**Computed band gap and electron affinity of films that contain strontium**

This table lists band gap and electron affinity for 13 films that contain strontium. All values were calculated with HSE06@PBE in GPAW 26.7.0. Before these calculations, all structures had been relaxed with PBE.

| crystal | crystal structure | film | band gap (eV) | electron affinity (eV) |
|---|---|---|---|---|
| SrCdGeTe4(100) | – | 13 Å, Te at the surface | 1.1 | 4.7 |
| Sr3Cd3Ge3Te8Se4(100) | – | 13 Å, Se at the surface | 1.3 | 4.5 |
| SrZnCdP2(0001) | – | 15 Å, Zn at the surface | 1.2 | 4.2 |
| SrPbTe2(11-20) | R-3m | 7.1 Å | 1.1 | 3.3 |
| SrTe2(001) | Pa-3 | 15.9 Å | 2.3 | 3.2 |
| SrZnPF(100) | – | 8 Å, Zn at the surface | 2.0 | 2.4 |
| SrH2(111) | fluorite | 10.2 Å | 2.6 | 2.2 |
| Sr4As2O(100) | I4/mmm | 9.7 Å | 1.1 | 2.0 |
| BaSr2MgO4(11-20) | – | 8 Å, Mg at the surface | 3.0 | 1.9 |
| BaSrCl4(110) | – | 10 Å, Sr at the surface | 5.8 | 1.6 |
| SrClF(100) | P4/nmm | 10.4 Å | 6.4 | 1.2 |
| SrF2(111) | fluorite | 16.9 Å | 8.4 | 1.1 |
| BaSrO2(110) | P4/mmm | 5.4 Å | 3.0 | 1.1 |

For the 3 crystals that contain fluorine, the band gap averages 5.6 eV. For all others it averages 2.2 eV. The band gaps mostly run against the electron affinities. A crystal with a larger electron affinity usually has a smaller band gap. Compare Sr3Cd3Ge3Te8Se4(100) with Sr4As2O(100). The electron affinity of Sr3Cd3Ge3Te8Se4(100), 4.5 eV, is larger than the 2.0 eV of Sr4As2O(100). The band gap of Sr3Cd3Ge3Te8Se4(100), 1.3 eV, is larger than the 1.1 eV of Sr4As2O(100). This goes against the tendency.